## Films that contain manganese, with calculated density of states near the Fermi level and net spin moment per atom

The table below gives density of states near the Fermi level and net spin moment per atom for 7 films that contain manganese, calculated with r2SCAN+rVV10 using the unnamed code. The structures used here are not relaxed with the same method. They were relaxed earlier with PBEsol.

| crystal | crystal structure | film | DOS within 0.2 eV of the Fermi level (states/eV per atom) | net moment per atom (μB) |
|---|---|---|---|---|
| MnPt3(111) | Cu3Au type | 6.7 Å | 0.811 | 1.240 |
| LaMnSi2(001) | Cmcm | 6.0 Å | 0.328 | 0.669 |
| MnCo2Si(110) | Heusler | 3.9 Å | 0.732 | 1.451 |
| LaMnAs(100) | P4/nmm | 6.0 Å | 0.727 | 0.651 |
| ZrMn2(10-10) | P6_3/mmc | 4.2 Å | 0.797 | 1.680 |
| Mn3Sn(0001) | P6_3/mmc | 6.4 Å | 0.897 | 2.448 |
| MgMnGe(100) | P4/nmm | 7.7 Å | 0.609 | 1.099 |

- The largest net spin moment per atom here is that of Mn3Sn(0001), 2.448 μB, and the smallest is that of LaMnAs(100), 0.651 μB.
- As a rule, the net spin moment per atom is larger where the density of states near the Fermi level is higher. This is a tendency, not a strict law.
- MnPt3(111) and MnCo2Si(110) are an example where the tendency fails: the density of states near the Fermi level of MnPt3(111) is higher (0.811 states/eV per atom against 0.732 states/eV per atom), and still its net spin moment per atom, 1.240 μB, is smaller than the 1.451 μB found for MnCo2Si(110).
- With densities of states near the Fermi level of 0.732 states/eV per atom and 0.727 states/eV per atom, MnCo2Si(110) and LaMnAs(100) are nearly alike in this respect. Their net spin moments per atom, however, are 1.451 μB and 0.651 μB.